### Computed values for films with (11-20) faces: ionisation energy, mean nearest-neighbour distance, surface energy and minimum direct gap

Each row of the table is one of 16 films with (11-20) faces. The ionisation energy, mean nearest-neighbour distance, surface energy and minimum direct gap are given for each. The calculations used LDA and were run in VASP.

| crystal | crystal structure | film | ionisation energy (eV) | mean nearest-neighbour distance (Å) | surface energy (J/m²) | minimum direct gap (eV) |
|---|---|---|---|---|---|---|
| Al2BiAs(11-20) | R3m | 8.4 Å | 4.923 | 2.51 | 0.57 | 1.079 |
| AlGa2P3(11-20) | P3m1 | 7.7 Å | 5.648 | 2.32 | 1.01 | 1.444 |
| GaAlN2(11-20) | P3m1 | 6.2 Å | 6.078 | 1.83 | 2.31 | 2.284 |
| ZnSiN2(11-20) | R3m | 7.6 Å | 5.746 | 1.75 | 1.49 | 1.238 |
| MgSnO3(11-20) | R-3 | 10.5 Å | 7.089 | 2.00 | 1.85 | 1.398 |
| HgCdTe2(11-20) | P3m1 | 6.8 Å | 5.458 | 2.74 | 0.28 | 1.396 |
| GaAlP2(11-20) | P3m1 | 11.5 Å | 5.721 | 2.32 | 0.95 | 1.655 |
| InSb(11-20) | wurtzite | 11.4 Å | 4.881 | 2.78 | 0.47 | 0.810 |
| GaInAsN(11-20) | P3m1 | 3.5 Å | 5.336 | 2.05 | 0.10 | 1.210 |
| MgZnO2(11-20) | R3m | 4.8 Å | 5.774 | 1.87 | 1.45 | 2.011 |
| MgZn3O4(11-20) | P3m1 | 6.4 Å | 6.133 | 1.88 | 1.34 | 1.811 |
| LiNbO3(11-20) | R3c | 5.1 Å | 6.919 | 1.86 | 1.22 | 3.535 |
| GaInSbAs(11-20) | P3m1 | 6.4 Å | 5.101 | 2.54 | 0.46 | 0.736 |
| Ga2In2As3P(11-20) | R3m | 4.1 Å | 5.445 | 2.40 | 0.56 | 1.707 |
| Mg2SeS(11-20) | R3m | 14.2 Å | 6.394 | 2.43 | 0.62 | 2.803 |
| ScInO3(11-20) | R3c | 5.4 Å | 6.264 | 2.02 | 1.43 | 2.172 |

The mean nearest-neighbour distance and the surface energy tend to move in opposite directions in this table. A crystal with a larger mean nearest-neighbour distance will most often have a lower surface energy. A few may break the pattern. Not every pair follows the trend. For Al2BiAs(11-20) the mean nearest-neighbour distance is 2.51 Å and the surface energy is 0.57 J/m². For GaInAsN(11-20) they are 2.05 Å and 0.10 J/m². So Al2BiAs(11-20) has the larger mean nearest-neighbour distance, but its surface energy is higher. GaInAsN(11-20) and ScInO3(11-20) have nearly equal mean nearest-neighbour distance, 2.05 Å and 2.02 Å. Yet for GaInAsN(11-20) the surface energy is 0.10 J/m², and for ScInO3(11-20) it is 1.43 J/m².